# Mean nearest-neighbour distance and density of crystals of space group R-3 from calculation

The table below gives the mean nearest-neighbour distance and density for 11 crystals of space group R-3. All values were obtained from SevenNet-l3i5 calculations carried out in SevenNet.

```
crystal     mean nearest-neighbour distance (Å)  density (g/cm³)
CdSnO3                                    2.119              6.8
Zr3Hf3AlPb                                2.848             10.1
La2MgGeO6                                 2.038              6.5
Na2TaSbO6                                 2.072              6.1
La2TiInO6                                 2.122              6.6
Li2SbAsO6                                 1.928              4.6
Li2TaNbSe6                                2.603              5.8
NaBiO3                                    2.189              6.1
Sc4Ti3O12                                 2.004              4.1
Ni3PtAs8                                  2.406              8.0
Li16Sb2N8O                                2.026              3.0
```

In general, the density increases with the mean nearest-neighbour distance, so that a larger mean nearest-neighbour distance mostly goes along with a higher density. For Li2TaNbSe6 and CdSnO3 the trend is reversed: Li2TaNbSe6 has the larger mean nearest-neighbour distance of the two (2.603 Å against 2.119 Å), while its density is lower (5.8 g/cm³ against 6.8 g/cm³). A further exception concerns Li16Sb2N8O and Li2SbAsO6: Li16Sb2N8O has the larger mean nearest-neighbour distance (2.026 Å against 1.928 Å), yet its density of 3.0 g/cm³ is lower than the 4.6 g/cm³ found for Li2SbAsO6. The mean nearest-neighbour distance of La2MgGeO6 (2.038 Å) is close to that of Li16Sb2N8O (2.026 Å), while the density of La2MgGeO6 (6.5 g/cm³) departs clearly from that of Li16Sb2N8O (3.0 g/cm³).